Using GPAW 26.7.0 with PBEsol, the density of states near the Fermi level and mean nearest-neighbour distance were calculated for 10 crystals of space group R-3m. The table below shows what came out. The mean atomic mass is not a result of the calculations. It follows directly from the chemical formula.

```
crystal     DOS within 0.2 eV of the Fermi level (states/eV per atom)  mean atomic mass (u)  mean nearest-neighbour distance (Å)
CoNiO2                                                            0.6                 37.41                               2.0617
Rh3Sn2S2                                                          0.6                 87.18                               2.4373
ZnGeS2                                                            0.1                 50.53                               2.5634
AlRh                                                              0.7                 64.95                               2.5718
ZnAu                                                              0.3                131.18                               2.7288
Li5Sn2                                                            0.2                 38.87                               2.7642
InAg2                                                             0.3                110.19                               2.8718
ZnSnTe2                                                           0.3                109.82                               2.9220
Sr2AlCdHg4                                                        0.4                139.62                               3.1578
Sr2InCdHg4                                                        0.4                150.60                               3.1815
```

There is a tendency in the table: where the mean atomic mass is higher, the mean nearest-neighbour distance is usually larger as well. It is a tendency, not a strict law, so some crystals may not follow it. One exception is given by Rh3Sn2S2 and Li5Sn2, with values of mean atomic mass of 87.18 u and 38.87 u and values of mean nearest-neighbour distance of 2.4373 Å and 2.7642 Å. Here the crystal with the higher mean atomic mass, Rh3Sn2S2, has the smaller mean nearest-neighbour distance. Likewise, ZnAu and ZnSnTe2 do not fit the tendency. The mean atomic mass of ZnAu (131.18 u) is higher than that of ZnSnTe2 (109.82 u), while the mean nearest-neighbour distance of ZnAu (2.7288 Å) is smaller than the mean nearest-neighbour distance of ZnSnTe2 (2.9220 Å). The mean nearest-neighbour distance spans a range from 2.0617 Å for CoNiO2 up to 3.1815 Å for Sr2InCdHg4. These are the smallest and largest values in the table.